Below are 9 point defects in crystals that contain selenium with their change in volume per atom, distance to the site's neighbours and substitution energy, calculated with rev-vdW-DF2 using VASP.

```
crystal      crystal structure                      defect  change in volume (%)  mean distance to neighbours (Å)  substitution energy (eV)
TiPbSe2S2                 P3m1   V-doped, cell of 24 atoms                  -1.8                            2.433                    -2.999
NbMoSe4                  P-6m2  Cl-doped, cell of 24 atoms                   0.0                            2.568                    -1.153
Nb2WMoSe8                 Pmm2  Br-doped, cell of 24 atoms                   0.4                            2.682                    -0.778
GeSb2Te2Se2                R3m  In-doped, cell of 28 atoms                   0.7                            2.812                    -0.396
TaSnSeS3                    Pm  Sb-doped, cell of 24 atoms                   0.3                            2.697                     0.279
TaPtSe4                  P-3m1  In-doped, cell of 24 atoms                   1.6                            2.677                     0.524
ZrSe2                CdI2 type  Ti-doped, cell of 27 atoms                  -1.5                            2.597                     0.835
Ga2SeS                     R3m  Cl-doped, cell of 32 atoms                   0.7                            2.634                     0.916
Hf2PtSe4S2                P3m1  Bi-doped, cell of 36 atoms                   3.1                            2.765                     1.148
```

- On the whole, the change in volume per atom and the distance to the site's neighbours rise together, though not in every case.
- Cl-doped Ga2SeS and Sb-doped TaSnSeS3 go against this. Cl-doped Ga2SeS has the larger change in volume per atom (0.7 % against 0.3 %), yet its distance to the site's neighbours is smaller (2.634 Å against 2.697 Å).
- The range of change in volume per atom runs from -1.8 % for V-doped TiPbSe2S2 up to 3.1 % for Bi-doped Hf2PtSe4S2.